Computed values of minimum optical phonon frequency and mean nearest-neighbour distance for crystals of two elements

The following table holds calculated minimum optical phonon frequency and mean nearest-neighbour distance for 9 crystals of two elements. The calculations used SevenNet-0+D3(BJ) and were run in SevenNet 0.13.0.

| crystal | min. optical phonon at Γ (cm⁻¹) | mean nearest-neighbour distance (Å) |
|---|---|---|
| Na3As (Fm-3m) | 89.71 | 3.033 |
| AgI (P4/nmm) | 25.54 | 2.873 |
| Mg3Sb2 (P-3m1) | 76.97 | 2.866 |
| InTe (P-6m2) | 10.38 | 2.826 |
| SnSe2 (CdI2 type) | 118.56 | 2.737 |
| GaS (R-3m) | 51.45 | 2.340 |
| HfO2 (I4_1/amd) | 105.91 | 2.062 |
| GeO2 (I4_1/amd) | 187.62 | 1.891 |
| Si3N4 (I-43d) | 255.76 | 1.745 |

On the whole, a higher minimum optical phonon frequency goes with a smaller mean nearest-neighbour distance. The tendency does not hold for Na3As and InTe. Although Na3As has a higher minimum optical phonon frequency (89.71 cm⁻¹, compared with 10.38 cm⁻¹), its mean nearest-neighbour distance is larger: 3.033 Å against 2.826 Å. The minimum optical phonon frequency ranges from 10.38 cm⁻¹ for InTe to 255.76 cm⁻¹ for Si3N4.